The table gives calculated minimum direct gaps for 9 crystals that contain aluminium. The calculations were done in VASP at the B3LYP level. The structures we used were relaxed beforehand with a different method, PBEsol. Unlike the other columns, the mean atomic mass is taken from the formula and not from the calculations.

| crystal | structure | mean atomic mass (u) | minimum direct gap (eV) |
|---|---|---|---|
| ScAl3N4 | Cm | 22.74 | 5.661 |
| YAlIn2O6 | R3 | 44.15 | 4.754 |
| Al3InN4 | Cm | 31.47 | 4.013 |
| Al2AsP | R3m | 39.96 | 3.509 |
| AlIn2P3 | P3m1 | 58.26 | 2.452 |
| AlGaInP3 | P3m1 | 50.74 | 2.356 |
| AlGaIn2P4 | R3m | 56.28 | 2.029 |
| AlIn3N4 | P3m1 | 53.43 | 1.770 |
| AlInAs2 | R3m | 72.91 | 1.641 |

Most of the time, the crystals whose mean atomic mass is higher are the ones whose minimum direct gap is smaller. One case that goes against this is AlIn2P3 compared with AlIn3N4. With a mean atomic mass of 58.26 u against 53.43 u, AlIn2P3 has the higher mean atomic mass, but its minimum direct gap of 2.452 eV is larger than the 1.770 eV of AlIn3N4. Looking at the minimum direct gap, the two ends are ScAl3N4 (5.661 eV) and AlInAs2 (1.641 eV).

Calculations like these do not tell us whether all of these crystals can actually be made, and some of them exist only on paper.